Transverse speed of sound and Young's modulus of crystals that contain sodium

Recorded below are the transverse speed of sound and Young's modulus of 13 crystals that contain sodium. Every value was calculated with PET-OMat-S using UPET 0.3.1.

| crystal | structure | transverse speed of sound (km/s) | Young's modulus (GPa) |
|---|---|---|---|
| NaLiCo2O4 | C2/m | 4.1 | 203.90 |
| NaNiO2 | C2/m | 3.9 | 167.24 |
| Na2CoPbO4 | C2/m | 2.9 | 128.68 |
| Na2CoRuO4 | C2/m | 2.9 | 109.01 |
| NaNbO3 | R-3 | 3.0 | 94.40 |
| NaYNi4Si2 | P-6m2 | 2.6 | 88.37 |
| K2NaAlP2 | Ibam | 2.9 | 40.97 |
| Na2TaNbS6 | R3 | 1.9 | 36.68 |
| K4Na2Al2As3P | Cm | 2.4 | 36.13 |
| NaZn2AlTe4 | I-42m | 1.7 | 32.93 |
| Na3CaYSe4 | P-43m | 1.8 | 26.03 |
| K5NaMnCl8 | Immm | 2.1 | 22.41 |
| Na2AlGaTe4 | Pc | 1.4 | 19.59 |

NaLiCo2O4 shows the highest transverse speed of sound in the table (4.1 km/s), Na2AlGaTe4 the lowest (1.4 km/s). The transverse speed of sound and the Young's modulus broadly go together: crystals whose transverse speed of sound is higher mostly have a higher Young's modulus. The tendency fails for NaNbO3 relative to Na2CoPbO4: the transverse speed of sound is higher for NaNbO3 (3.0 km/s, as against 2.9 km/s), whereas the Young's modulus is lower (94.40 GPa, as against 128.68 GPa). Averaged over the 5 crystals that contain oxygen, the transverse speed of sound is 3.4 km/s, against 2.1 km/s for the others.